## A table of crystals of space group Pnma with net spin moment per atom, volume per atom and density

The net spin moment per atom, volume per atom and density below are computed values. We got them with r2SCAN in VASP 6.6.1, for 7 crystals of space group Pnma.

```
crystal,net moment per atom (μB),volume per atom (Å³),density (g/cm³)
VPtSi,0.4,14.102,10.76
MnSeO3,1.0,12.307,4.91
ZrCrO3,0.8,11.936,5.32
AlCo,0.4,11.899,5.99
LiV2O5,0.1,11.702,3.35
CaMnO3,0.6,10.356,4.59
Co2B,0.7,8.683,8.20
```

Which crystal has the largest net spin moment per atom? That's MnSeO3, at 1.0 μB. The smallest belongs to LiV2O5, at 0.1 μB. Compare the volume per atom with the net spin moment per atom. There's no clear pattern in this table. Here's a pair worth a look. Volume per atom: 11.936 Å³ for ZrCrO3, 11.899 Å³ for AlCo. Close. Net spin moment per atom: 0.8 μB and 0.4 μB. Not close.